The table below lists the lattice parameter a and density of 10 crystals of space group F-43m that contain sulfur, calculated with PBE in VASP. Unlike the other columns, the mean atomic mass is derived from the formula alone and was not calculated.

\begin{tabular}{lrrr}
\hline
crystal & mean atomic mass (u) & a (Å) & density (g/cm³) \\
\hline
TaPtS4 & 84.0 & 7.234 & 8.844 \\
As5S & 67.8 & 7.846 & 5.591 \\
Ge5S & 65.9 & 7.820 & 5.488 \\
BeCd3S4 & 59.3 & 10.348 & 2.845 \\
NbInS4 & 56.0 & 7.620 & 5.042 \\
VSbS4 & 50.2 & 7.506 & 4.727 \\
TiMoS4 & 45.3 & 7.149 & 4.947 \\
Li5BiS & 39.4 & 9.230 & 2.329 \\
MgSeS4 & 38.6 & 7.618 & 3.478 \\
Na4AlPS4 & 27.8 & 10.408 & 1.638 \\
\hline
\end{tabular}

There is a general tendency for the density to be higher in crystals with a higher mean atomic mass. Not every pair follows the trend, however. BeCd3S4 has a higher mean atomic mass than TiMoS4, with 59.3 u compared with 45.3 u, but its density of 2.845 g/cm³ is lower than the 4.947 g/cm³ of TiMoS4. In the case of BeCd3S4 and TiMoS4, the heavier atoms of BeCd3S4 are more than offset by its volume per atom of 34.62 Å³, compared with 15.22 Å³. As a result, BeCd3S4 is the less dense of the two.